## On the electron affinity, minimum direct gap and ionisation energy of films that contain titanium

For 9 films that contain titanium, the electron affinity, minimum direct gap and ionisation energy were calculated with PBE, using GPAW 26.7.0. The results are collected in the following table.

```
crystal          crystal structure                    film  electron affinity (eV)  minimum direct gap (eV)  ionisation energy (eV)
TiPtSi(110)           half-Heusler                  10.4 Å                   4.048                     0.16                    4.21
TiSiC2(11-20)               P6_3mc                   8.1 Å                   3.611                     0.62                    4.23
TiS2(100)                   Pca2_1                  12.2 Å                   3.967                     0.75                    4.67
HfTi2Si3C6(010)                 Cm                   9.7 Å                   3.627                     0.84                    4.29
TiCu4S4(001)                 I-42m                  10.7 Å                   4.660                     1.35                    5.57
TiO2(100)                        –  14 Å, O at the surface                   5.434                     2.11                    7.55
Rb2TiCl6(111)                Fm-3m                  17.7 Å                   4.490                     2.23                    6.70
Sc2TiSiO7(010)                  Cm                   4.4 Å                   2.152                     3.20                    5.29
HfTiO4(010)                 P2_1/m                   3.6 Å                   4.024                     3.95                    7.80
```

As a tendency, the ionisation energy increased along with the minimum direct gap across the table. One exception was Sc2TiSiO7(010): its minimum direct gap was larger than that of TiO2(100) (3.20 eV against 2.11 eV), yet its ionisation energy, 5.29 eV, was lower than the 7.55 eV of TiO2(100).

Splitting the table into the 4 crystals that contain silicon and the rest gave mean values of the ionisation energy of 4.50 eV and 6.46 eV, respectively. Of all the crystals listed, HfTiO4(010) had the highest ionisation energy and TiPtSi(110) the lowest.